The table lists the volume per atom and density of 8 crystals of four elements, calculated with PBEsol in Quantum ESPRESSO. The mean atomic mass is not a computed result. It follows from the chemical formula.

| crystal | mean atomic mass (u) | volume per atom (Å³) | density (g/cm³) |
|---|---|---|---|
| Al3AsP2O12 (C2) | 22.77 | 13.40 | 2.82 |
| ZnGeAsP (P3m1) | 60.98 | 21.16 | 4.79 |
| B3SbAsP (Imm2) | 43.35 | 14.19 | 5.07 |
| TaCdSbO6 (F-43m) | 56.79 | 13.29 | 7.10 |
| CrCdFeCo (F-43m) | 69.80 | 13.63 | 8.50 |
| TaNb4VN6 (P-6) | 57.30 | 10.86 | 8.76 |
| Zr2TaNb2N5 (R3m) | 61.92 | 10.96 | 9.38 |
| TaW2CN2 (P3m1) | 98.11 | 10.36 | 15.72 |

The volume per atom ranges from 10.36 Å³ for TaW2CN2 to 21.16 Å³ for ZnGeAsP. A higher density generally goes with a smaller volume per atom. The trend does not hold for B3SbAsP against Al3AsP2O12. Although B3SbAsP has a higher density, 5.07 g/cm³ compared with 2.82 g/cm³, its volume per atom of 14.19 Å³ is larger than the 13.40 Å³ of Al3AsP2O12. Density is the mean atomic mass over the volume per atom. For B3SbAsP the volume per atom is larger, but the mean atomic mass, 43.35 u, exceeds that of Al3AsP2O12, 22.77 u, by enough to make B3SbAsP the denser crystal. Averaged over the 3 crystals that contain phosphorus, the volume per atom is 16.25 Å³. The remaining crystals average 11.82 Å³.